The table lists 12 titanium-doped crystals that contain nitrogen together with their substitution energy and distance to the site's neighbours, as calculated with r2SCAN in the unnamed plane-wave code.

| crystal | crystal structure | defect | substitution energy (eV) | mean distance to neighbours (Å) |
|---|---|---|---|---|
| ZrHf2CN2 | P3m1 | Ti-doped, cell of 24 atoms | 0.3 | 2.27 |
| YZrN2 | R-3m | Ti-doped, cell of 28 atoms | 0.7 | 2.26 |
| Hf5N4 | R-3m | Ti-doped, cell of 36 atoms | -0.1 | 2.24 |
| ZrVN2 | P-3m1 | Ti-doped, −4.5% biaxial strain in the (0001) plane, cell of 36 atoms | -0.8 | 2.24 |
| YScInN3 | Imm2 | Ti-doped, cell of 54 atoms | -3.1 | 2.23 |
| TaNbN2 | Cmc2_1 | Ti-doped, cell of 32 atoms | -0.5 | 2.23 |
| TaN | WC type | Ti-doped, cell of 36 atoms | -0.6 | 2.22 |
| YAlInN3 | P3m1 | Ti-doped, cell of 54 atoms | -0.8 | 2.22 |
| Ta2Nb3N5 | P-6m2 | Ti-doped, cell of 40 atoms | -0.5 | 2.21 |
| WN | WC type | Ti-doped, cell of 36 atoms | -4.5 | 2.17 |
| Sc3AlN4 | R-3m | Ti-doped, cell of 32 atoms | 0.5 | 2.14 |
| ScAlN2 | P-3m1 | Ti-doped, cell of 48 atoms | 0.2 | 2.12 |

At the top end of the distance to the site's neighbours column is Ti-doped ZrHf2CN2 (2.27 Å), and at the bottom end is Ti-doped ScAlN2 (2.12 Å). As far as this table goes, the substitution energy and the distance to the site's neighbours look unrelated. Splitting the table, we find a mean distance to the site's neighbours of 2.16 Å for the 3 crystals that contain aluminium and 2.23 Å for the others. The defects are neutral, and their energies are for atoms exchanged with the pure elements.